For 16 crystals of space group P3m1 that contain silver we calculated the density, density of states near the Fermi level and volume per atom with PBE in Quantum ESPRESSO 7.5, and the table collects the results. Unlike the other columns, the mean atomic mass is fixed by the formula alone.

| crystal | density (g/cm³) | DOS within 0.2 eV of the Fermi level (states/eV per atom) | mean atomic mass (u) | volume per atom (Å³) |
|---|---|---|---|---|
| InAgAu3 | 12.887 | 0.332 | 162.72 | 21.0 |
| AgRhIr2 | 16.364 | 1.028 | 148.81 | 15.1 |
| InAgAuPd | 11.761 | 0.350 | 131.52 | 18.6 |
| InAgAuPd3 | 12.071 | 0.370 | 123.15 | 16.9 |
| Cu2AgIr | 12.524 | 0.687 | 106.80 | 14.2 |
| Co2AgIr | 12.674 | 0.855 | 104.49 | 13.7 |
| AgRhRu2 | 11.578 | 1.087 | 103.23 | 14.8 |
| In3NiAg | 8.212 | 0.286 | 102.20 | 20.7 |
| InCoAgPd3 | 10.358 | 1.016 | 100.15 | 16.1 |
| InNiAgPd | 9.665 | 0.617 | 96.95 | 16.7 |
| InCuAg | 8.976 | 0.278 | 95.41 | 17.6 |
| Cu2AgRu | 9.948 | 0.852 | 84.01 | 14.0 |
| Co2AgRh | 10.049 | 0.789 | 82.16 | 13.6 |
| AlCuAg2 | 8.000 | 0.289 | 76.57 | 15.9 |
| Zn3CuAg | 7.533 | 0.346 | 73.51 | 16.2 |
| Al3CuAg | 5.066 | 0.336 | 50.47 | 16.5 |

If you scan the density column, the top value belongs to AgRhIr2 with 16.364 g/cm³ and the bottom value to Al3CuAg with 5.066 g/cm³. The mean atomic mass and the density mostly go up together here. Where the mean atomic mass is higher, the density is usually higher too. In3NiAg and Co2AgRh go against the trend. In3NiAg has the higher mean atomic mass of the two (102.20 u versus 82.16 u), but its density of 8.212 g/cm³ is lower than the 10.049 g/cm³ we get for Co2AgRh. The volume per atom of In3NiAg is 20.7 Å³, against 13.6 Å³ for Co2AgRh. That is why In3NiAg is less dense even though its atoms are heavier, since density is mean atomic mass divided by volume per atom. The 3 crystals that contain iridium have a mean density of 13.854 g/cm³. For the rest, the mean is 9.700 g/cm³.

These results say nothing about whether every crystal here can be made. Some are known only on paper.